Computed data for crystals that contain selenium: maximum zone-centre phonon frequency without LO shift and mean nearest-neighbour distance

We calculated the maximum zone-centre phonon frequency without LO shift and mean nearest-neighbour distance of 19 crystals that contain selenium with PBEsol+D3(BJ) in SIESTA. The table collects the results.

| crystal | max. phonon at Γ, no LO shift (cm⁻¹) | mean nearest-neighbour distance (Å) |
|---|---|---|
| HgSe (zinc blende) | 159.9 | 2.6586 |
| CdSe (zinc blende) | 186.8 | 2.5996 |
| BiSbSe3 (R3m) | 204.7 | 2.8668 |
| Cd4HgSe5 (I-4m2) | 211.4 | 2.6301 |
| ZnSe (zinc blende) | 226.8 | 2.4366 |
| ZnHgSe2 (R3m) | 234.0 | 2.4706 |
| GaHgSbSe (R3m) | 245.6 | 2.5358 |
| ZnHgSe2 (P-4m2) | 247.9 | 2.4993 |
| Hg2SeS (P3m1) | 267.9 | 2.5601 |
| In4Se3S (P3m1) | 274.9 | 2.6153 |
| GaInSe2 (R3m) | 275.5 | 2.5560 |
| Hg5SeS4 (I-4m2) | 288.3 | 2.5401 |
| Cd3HgSe2S2 (Pmm2) | 291.1 | 2.5421 |
| MgCd4Se5 (I-4m2) | 315.2 | 2.6073 |
| Cd2HgSeS2 (Cm) | 316.0 | 2.5082 |
| Zn4CdSe3S2 (I-4m2) | 320.7 | 2.3977 |
| Zn3HgSe2S2 (Pmm2) | 322.6 | 2.3826 |
| Zn2HgSeS2 (Cm) | 359.0 | 2.3436 |
| ZnAlAsSe (R3m) | 385.0 | 2.4216 |

The crystals with a higher maximum zone-centre phonon frequency without LO shift mostly have a smaller mean nearest-neighbour distance. Against this tendency, MgCd4Se5 has a higher maximum zone-centre phonon frequency without LO shift than ZnSe (315.2 cm⁻¹ and 226.8 cm⁻¹) and still a larger mean nearest-neighbour distance (2.6073 Å and 2.4366 Å). Of all entries, BiSbSe3 has the largest mean nearest-neighbour distance and Zn2HgSeS2 the smallest mean nearest-neighbour distance, with 2.8668 Å and 2.3436 Å.